Calculated surface energy, density of states near the Fermi level, work function and net spin moment per atom of films that contain germanium

The table below gives the surface energy, density of states near the Fermi level, work function and net spin moment per atom of 9 films that contain germanium. All values come from PBEsol calculations carried out in GPAW.

```
crystal	crystal structure	film	surface energy (J/m²)	DOS within 0.2 eV of the Fermi level (states/eV per atom)	work function (eV)	net moment per atom (μB)
Fe3Ge2(11-20)	P-6m2	5.9 Å	1.8	0.988	4.8	1.12
CrGeTe2(001)	Pnnm	8.1 Å	0.5	0.277	4.3	1.00
Co3Ge2(11-20)	P-6m2	7.7 Å	1.7	1.095	4.9	0.47
MnReGe2(001)	P2_1	14.4 Å	2.3	0.663	4.6	0.41
VGe2(0001)	P6_222	8.8 Å	1.8	0.801	4.3	0.27
TaMnGe4(100)	C2/m	12.4 Å	1.2	0.546	4.6	0.27
VGeSn(010)	Fdd2	9.0 Å	1.2	0.947	4.3	0.26
CoRuSiGe(100)	P2_1	4.6 Å	2.3	0.966	4.6	0.16
BeCoNiGe(110)	F-43m	5.8 Å	1.7	0.531	5.0	0.00
```

The net spin moment per atom spans a range from 0.00 μB for BeCoNiGe(110) to 1.12 μB for Fe3Ge2(11-20). The data reveal no systematic link between the net spin moment per atom and the density of states near the Fermi level. A mean net spin moment per atom of 0.21 μB characterizes the 3 crystals that contain cobalt, compared with 0.56 μB for the others.